**Crystals that contain tellurium and their volume per atom and band gap**

Calculations with PBE in the unnamed plane-wave code gave the volume per atom and band gap of 8 crystals that contain tellurium. The table shows the results. Unlike the other columns, the mean atomic mass is not computed. It is fixed by the formula.

| crystal | volume per atom (Å³) | band gap (eV) | mean atomic mass (u) |
|---|---|---|---|
| TeO4 (P4_2/nmc) | 11.0 | 0.61 | 38.3 |
| TeO2 (P2_12_12_1) | 15.9 | 2.90 | 53.2 |
| Bi2Te2O3 (R-3m) | 22.9 | 0.35 | 103.0 |
| BeTe3 (Im-3m) | 27.2 | 0.00 | 98.0 |
| Ca2TeSe (P4/mmm) | 29.7 | 1.75 | 71.7 |
| ScGaTeSe2 (P4/mmm) | 33.0 | 0.00 | 80.0 |
| Ga2SnTe2 (P-3m1) | 33.5 | 0.00 | 102.7 |
| ScBiTe3 (P4/mmm) | 40.4 | 0.00 | 127.3 |

Crystals that contain oxygen number 3. On average their band gap is 1.29 eV, against 0.35 eV for the others. The volume per atom tends to fall as the band gap rises. When the band gap is larger, the volume per atom is mostly smaller. Ca2TeSe and Bi2Te2O3 go against this trend. Ca2TeSe has the larger band gap of the two, 1.75 eV against 0.35 eV. Yet its volume per atom is larger: 29.7 Å³ against 22.9 Å³.

With PBE, band gaps usually come out smaller than in experiment.